# Computed densities of states near the Fermi level of crystals that contain nickel

The following 8 crystals that contain nickel were calculated with AM05. The program was SIESTA. The table shows their densities of states near the Fermi level. A prior relaxation with PBE provided the crystal structures. The column for mean atomic mass is taken from the formula alone, not from the calculations.

| crystal | structure | DOS within 0.2 eV of the Fermi level (states/eV per atom) | mean atomic mass (u) |
|---|---|---|---|
| Ni2Si | P6_3/mmc | 0.58 | 48.5 |
| CoNiCuMo | I-4m2 | 0.80 | 69.3 |
| NiPtSiGe | P2_1 | 0.41 | 88.6 |
| NiCu3Ag2Sn2 | R3m | 0.35 | 87.8 |
| NiCu3Ag2Sn2 | Pm | 0.34 | 87.8 |
| Ni2SiGe | Pmn2_1 | 0.28 | 54.5 |
| NiPdSiGe | Pmn2_1 | 0.28 | 66.5 |
| CoNiSiGe | Pmc2_1 | 0.37 | 54.6 |

For these crystals, the mean atomic mass and the density of states near the Fermi level appear to be unrelated.